Below are gap between filled and empty levels, change in volume per atom and distance to the site's neighbours for 11 point defects in crystals that contain carbon. These are calculated values, obtained with HSE06 in the unnamed plane-wave code.

```
crystal  crystal structure                      defect  gap between filled and empty levels (eV)  change in volume (%)  mean distance to neighbours (Å)
Al4CO4              Cmc2_1                     12.5% S                                      2.98                  5.35                             2.19
AgBC4N4              P-43m   P-doped, cell of 40 atoms                                      5.16                  2.03                             1.53
Si2CN4                Aea2  Ge-doped, cell of 28 atoms                                      4.32                 -1.74                             1.64
ZnCN2                I-42d  Se-doped, cell of 32 atoms                                      2.10                  4.72                             1.92
Y2C3N6                C2/m                    16.7% As                                      2.11                 26.54                             1.79
Y2CS                  R-3m  Si-doped, cell of 28 atoms                                      0.19                  3.64                             2.73
CuBC4N4              P-43m   P-doped, cell of 40 atoms                                      4.08                  2.59                             1.53
AgCSN                 Pnnm                    6.25% Se                                      3.38                  0.64                             1.81
Sc4C3                I-43d  In-doped, cell of 28 atoms                                      1.08                  0.54                             2.27
SiC                 P6_3mc                    4.17% Mo                                      0.93                  1.53                             2.02
LiC2O2                C2/m  Si-doped, cell of 50 atoms                                      3.01                  1.56                             1.55
```

The distance to the site's neighbours and the gap between filled and empty levels tend to move in opposite directions in this table. An exception: Al4CO4 with 12.5% S has a larger distance to the site's neighbours than Se-doped ZnCN2 (2.19 Å against 1.92 Å), yet its gap between filled and empty levels of 2.98 eV is larger than the 2.10 eV of Se-doped ZnCN2. The 6 crystals that contain nitrogen have a mean distance to the site's neighbours of 1.70 Å. The others have a mean of 2.15 Å. Compare P-doped AgBC4N4 (distance to the site's neighbours 1.53 Å, gap between filled and empty levels 5.16 eV) with Si-doped LiC2O2 (distance to the site's neighbours 1.55 Å, gap between filled and empty levels 3.01 eV). The distances to the site's neighbours are close, the gaps between filled and empty levels clearly differ.